The table lists distance to the site's neighbours and maximum gap near the Fermi level for 11 point defects in crystals that contain tellurium, calculated with PBE in VASP 6.6.1.

<table>
<tr><th>crystal</th><th>crystal structure</th><th>defect</th><th>mean distance to neighbours (Å)</th><th>max. gap near the Fermi level (eV)</th></tr>
<tr><td>PbTe</td><td>rock salt</td><td>P-doped, cell of 32 atoms</td><td>3.029</td><td>0.737</td></tr>
<tr><td>BiSbTe3</td><td>–</td><td>I-doped, sheet, cell of 20 atoms</td><td>3.261</td><td>0.651</td></tr>
<tr><td>MgTe</td><td>zinc blende</td><td>I-doped, cell of 32 atoms</td><td>3.049</td><td>2.177</td></tr>
<tr><td>Sb4Te3S3</td><td>–</td><td>Br-doped, sheet, cell of 20 atoms</td><td>3.183</td><td>0.477</td></tr>
<tr><td>Cd2TeSe</td><td>P-4m2</td><td>Cl-doped, cell of 32 atoms</td><td>2.931</td><td>0.412</td></tr>
<tr><td>Ga7Te10</td><td>R32</td><td>Sn-doped, cell of 34 atoms</td><td>2.898</td><td>0.724</td></tr>
<tr><td>Sb2Te3</td><td>–</td><td>12.5% Si, sheet</td><td>2.914</td><td>0.533</td></tr>
<tr><td>InTe</td><td>–</td><td>5.56% I, sheet</td><td>3.081</td><td>1.171</td></tr>
<tr><td>CdHgTeS</td><td>Pmm2</td><td>Bi-doped, cell of 32 atoms</td><td>2.899</td><td>0.228</td></tr>
<tr><td>Sb2Te2Se</td><td>–</td><td>14.3% P, sheet</td><td>2.651</td><td>0.792</td></tr>
<tr><td>CdTe</td><td>wurtzite</td><td>5.56% Bi, −3% biaxial strain in the (0001) plane</td><td>2.853</td><td>0.274</td></tr>
</table>

- We see no clear relation between the distance to the site's neighbours and the maximum gap near the Fermi level here.
- No crystal here exceeds the maximum gap near the Fermi level of I-doped MgTe, which is 2.177 eV, and none falls below that of Bi-doped CdHgTeS, which is 0.228 eV.
- For the 3 crystals that contain cadmium, the mean maximum gap near the Fermi level is 0.305 eV. For all other crystals it is 0.908 eV.
- Compare P-doped PbTe and I-doped MgTe. Their distances to the site's neighbours are nearly equal (3.029 Å against 3.049 Å), yet the maximum gap near the Fermi level of P-doped PbTe is 0.737 eV and that of I-doped MgTe is 2.177 eV.